## Point defects in crystals that contain lithium: change in volume per atom, substitution energy and distance to the site's neighbours

For 8 point defects in crystals that contain lithium, change in volume per atom, substitution energy and distance to the site's neighbours were calculated with SevenNet-l3i5+D3(BJ) using SevenNet 0.13.0. The results are listed below.

```
crystal    crystal structure                      defect  change in volume (%)  substitution energy (eV)  mean distance to neighbours (Å)
LiInO2                  R-3m  As-doped, cell of 28 atoms                   7.0                     4.467                            2.529
Li6BrCl5                P2/m  Te-doped, cell of 24 atoms                   6.1                     4.111                            2.714
LiBiCl6                  R-3  Na-doped, cell of 32 atoms                   3.1                    −0.086                            2.768
LiHF2                   R-3m   O-doped, cell of 32 atoms                   1.4                     3.191                            1.013
LiTaO3                   R3c  Re-doped, cell of 40 atoms                   1.3                     6.459                            2.139
Li2CdSnS4             Pmn2_1  Se-doped, cell of 32 atoms                   0.9                     0.382                            2.539
LiInI2Br2               P2/m  Sn-doped, cell of 24 atoms                  −0.2                     0.482                            2.854
Li3Bi               P6_3/mmc  Se-doped, cell of 24 atoms                  −1.8                    −1.361                            2.903
```

Values of distance to the site's neighbours range from 1.013 Å for O-doped LiHF2 to 2.903 Å for Se-doped Li3Bi. Distance to the site's neighbours and substitution energy tend to move in opposite directions: where distance to the site's neighbours is larger, substitution energy is usually lower. An exception: As-doped LiInO2 has a distance to the site's neighbours of 2.529 Å against 1.013 Å for O-doped LiHF2, so the larger value, but a substitution energy of 4.467 eV against 3.191 eV, which is higher. The distance to the site's neighbours of Te-doped Li6BrCl5 is 2.714 Å, close to 2.768 Å for Na-doped LiBiCl6. Their substitution energy values, 4.111 eV and −0.086 eV, are clearly apart.